### Table of band gaps for crystals that contain oxygen

The following table gives calculated band gaps for 16 crystals that contain oxygen. The calculations used revPBE as implemented in GPAW. Before these calculations, the structures had been relaxed using PBEsol. The mean atomic mass is given by the composition alone and requires no calculation of the crystal.

| crystal | structure | mean atomic mass (u) | band gap (eV) |
|---|---|---|---|
| TaTeO | Pmn2_1 | 108.2 | 0.0 |
| TiO | rock salt | 31.9 | 0.0 |
| Li2NbBiO6 | R3 | 41.2 | 0.2 |
| Bi2SeO2 | I4/mmm | 105.8 | 0.6 |
| ZrTiPb2O6 | P4mm | 64.9 | 1.7 |
| SnO2 | I4_1/amd | 50.2 | 1.7 |
| YScAl2O6 | P4/mmm | 28.4 | 1.9 |
| HfTiO4 | I-4m2 | 48.4 | 2.3 |
| PbZrO3 | Amm2 | 69.3 | 2.7 |
| TiO2 | P3_121 | 26.6 | 3.5 |
| ZrO2 | I4_1/amd | 41.1 | 3.7 |
| ZrHfO4 | Pmmn | 55.6 | 4.3 |
| Si2GeO6 | C222 | 25.0 | 4.8 |
| SiO2 | P2_13 | 20.0 | 5.9 |
| SiO2 | Pna2_1 | 20.0 | 6.0 |
| SiO2 | I4_1/amd | 20.0 | 6.2 |

- A larger band gap tends to go with a lower mean atomic mass, although not in every case.
- PbZrO3 has a larger band gap than TiO (2.7 eV against 0.0 eV), yet its mean atomic mass is higher, at 69.3 u against 31.9 u.
- The mean band gap is 5.7 eV for the 4 crystals that contain silicon and 1.9 eV for all other crystals in the table.